Computed longitudinal speed of sound and band gap for crystals of space group P-3m1

The table lists longitudinal speed of sound and band gap for 8 crystals of space group P-3m1, all computed with PW91 in SIESTA.

\begin{tabular}{lrr}
\hline
crystal & longitudinal speed of sound (km/s) & band gap (eV) \\
\hline
MgHg2N2 & 3.8 & 0.000 \\
Mg2CdSb2 & 3.2 & 0.000 \\
MgZn2N2 & 6.2 & 0.286 \\
Sc2AlN3 & 9.8 & 0.422 \\
Sc2InN3 & 7.7 & 1.044 \\
Mg3P2 & 6.6 & 1.252 \\
Y2InN3 & 6.4 & 1.313 \\
KAgCl2 & 3.3 & 2.755 \\
\hline
\end{tabular}

Sc2AlN3 has the highest longitudinal speed of sound (9.8 km/s), Mg2CdSb2 the lowest (3.2 km/s). There is no clear relation between the band gap and the longitudinal speed of sound in this table. The longitudinal speed of sound averages 6.8 km/s over the 5 crystals that contain nitrogen and 4.4 km/s over the rest. With PW91, calculated band gaps tend to come out below the measured values.